Calculated minimum direct gap and formation energy of crystals of space group Imm2

The following table holds results for 13 crystals of space group Imm2, namely their minimum direct gap and formation energy. These were computed with r2SCAN in VASP 6.6.1. The mean atomic mass is taken from the formula of each crystal and does not come from the calculations.

| crystal | minimum direct gap (eV) | formation energy (eV/atom) | mean atomic mass (u) |
|---|---|---|---|
| Cd5Hg2Te6Se | 0.539 | -0.4767 | 129.13 |
| SnPb2SeS2 | 0.215 | -0.5929 | 112.70 |
| Zn5Hg2Te6Se | 0.820 | -0.4772 | 112.33 |
| Cd3Se2S | 1.140 | -0.7637 | 87.87 |
| In5AsP3N | 0.198 | -0.2331 | 75.60 |
| AlIn2SbP2 | 0.690 | -0.3387 | 73.39 |
| Zn2CdS3 | 2.139 | -0.9109 | 56.56 |
| ZnCd2O3 | 0.217 | -1.3171 | 56.37 |
| Al2InAsP2 | 1.533 | -0.5897 | 50.94 |
| Al5As4P | 1.768 | -0.6522 | 46.56 |
| Mg5TeSeS3 | 2.627 | -1.4701 | 42.43 |
| Al2SeS2 | 1.647 | -1.1634 | 39.41 |
| SiC | 1.932 | 0.1681 | 20.05 |

Of the crystals in the table, Mg5TeSeS3 has the largest minimum direct gap, at 2.627 eV, and In5AsP3N has the smallest, at 0.198 eV. As a general tendency, the mean atomic mass and the minimum direct gap move in opposite directions: crystals whose mean atomic mass is higher usually have a smaller minimum direct gap.

This does not hold for Cd3Se2S and ZnCd2O3. Although Cd3Se2S has the higher mean atomic mass of the two (87.87 u against 56.37 u), its minimum direct gap is larger, at 1.140 eV against 0.217 eV. The comparison of Cd5Hg2Te6Se with In5AsP3N gives a further exception. Although Cd5Hg2Te6Se reaches a higher mean atomic mass of 129.13 u, compared with 75.60 u for In5AsP3N, its minimum direct gap (0.539 eV) is larger than that of In5AsP3N (0.198 eV). The crystals Zn2CdS3 and ZnCd2O3 have nearly the same mean atomic mass, 56.56 u and 56.37 u, but clearly different values of the minimum direct gap, 2.139 eV and 0.217 eV.